**Crystals of three elements and their mean nearest-neighbour distance, density and formation energy**

We calculated the mean nearest-neighbour distance, density and formation energy of 10 crystals of three elements with HSE06, using the unnamed plane-wave code, and collected the results in the table.

| crystal | mean nearest-neighbour distance (Å) | density (g/cm³) | formation energy (eV/atom) |
|---|---|---|---|
| VGeS4 (I4_1md) | 2.264 | 3.7 | -0.39 |
| Cr6GeSn (P-6m2) | 2.412 | 8.0 | 0.93 |
| HfNiSi2 (Pmn2_1) | 2.434 | 8.7 | -0.60 |
| Mg2TaO3 (Immm) | 2.065 | 7.8 | -2.00 |
| TaNbN2 (Pbcm) | 2.187 | 12.0 | -1.24 |
| TaAl10W (P312) | 2.756 | 5.6 | -0.21 |
| ZrRuSi (Pnma) | 2.554 | 7.6 | -1.11 |
| YScO3 (Pnma) | 2.113 | 5.0 | -3.72 |
| TlAgSe2 (I-42d) | 2.669 | 6.7 | -0.27 |
| SrCu2O3 (Cmmm) | 2.012 | 5.5 | -1.25 |

Start with the extremes: the mean nearest-neighbour distance is largest for TaAl10W, at 2.756 Å, and smallest for SrCu2O3, at 2.012 Å. Compare the formation energy and mean nearest-neighbour distance columns: a higher formation energy tends to go with a larger mean nearest-neighbour distance. Not every pair follows this. For VGeS4 and ZrRuSi the formation energy is -0.39 eV/atom and -1.11 eV/atom, and the mean nearest-neighbour distance is 2.264 Å and 2.554 Å, so VGeS4 has the higher formation energy but the smaller mean nearest-neighbour distance.